This table holds calculated minimum direct gaps for 9 crystals that contain magnesium. The calculations used BLYP and were run in VASP. All structures had first been relaxed using r2SCAN. The mean atomic mass needs no calculation. It is fixed by the formula.

| crystal | minimum direct gap (eV) | mean atomic mass (u) |
|---|---|---|
| Mg6Te5Se (C2/m) | 0.56 | 72 |
| MgZnO2 (R3m) | 1.70 | 30 |
| Mg2ZnCd3S6 (P2/m) | 0.91 | 54 |
| Mg6Se5S (R3) | 2.85 | 48 |
| Mg2Zn4Se3S3 (P3m1) | 1.74 | 54 |
| Mg3Cd2Te3Se2 (Cm) | 1.37 | 84 |
| Mg2SnO4 (Imma) | 2.94 | 33 |
| MgTaNbO6 (P-42_1m) | 2.46 | 44 |
| Mg2Cd4Se3S3 (P3m1) | 1.03 | 69 |

Where the minimum direct gap is larger, the mean atomic mass is mostly lower. Compare Mg6Se5S with MgZnO2. The minimum direct gap is 2.85 eV for Mg6Se5S and 1.70 eV for MgZnO2. The mean atomic mass is 48 u for Mg6Se5S and 30 u for MgZnO2, so Mg6Se5S has the higher mean atomic mass despite its larger minimum direct gap. Mg3Cd2Te3Se2 is another exception. It has the larger minimum direct gap (1.37 eV against 0.91 eV for Mg2ZnCd3S6), but its mean atomic mass is higher: 84 u against 54 u.